The table lists energy above the bulk and electron affinity for 7 sheets that contain tin, all calculated with rVV10 in Quantum ESPRESSO.

\begin{tabular}{lrrr}
\hline
crystal & form & energy above the bulk (J/m²) & electron affinity (eV) \\
\hline
GeSnBi4S8 & single layer & 0.37 & 5.419 \\
GeSnBi4Te8 & 2 layers & 0.41 & 4.575 \\
SnSb2Te4 & 2 layers & 0.43 & 4.549 \\
Ge3SnI8 & 3 layers & 0.28 & 4.099 \\
SnO & 4 layers & 0.43 & 3.453 \\
SnS & single layer & 0.57 & 3.295 \\
SnPbO2 & single layer & 0.48 & 2.510 \\
\hline
\end{tabular}

GeSnBi4S8 shows the largest electron affinity here (5.419 eV), SnPbO2 the smallest (2.510 eV). In most cases, the electron affinity is smaller where the energy above the bulk is higher. Compare GeSnBi4Te8 with Ge3SnI8: GeSnBi4Te8 has the higher energy above the bulk, 0.41 J/m² against 0.28 J/m², and still its electron affinity (4.575 eV) is larger than that of Ge3SnI8 (4.099 eV).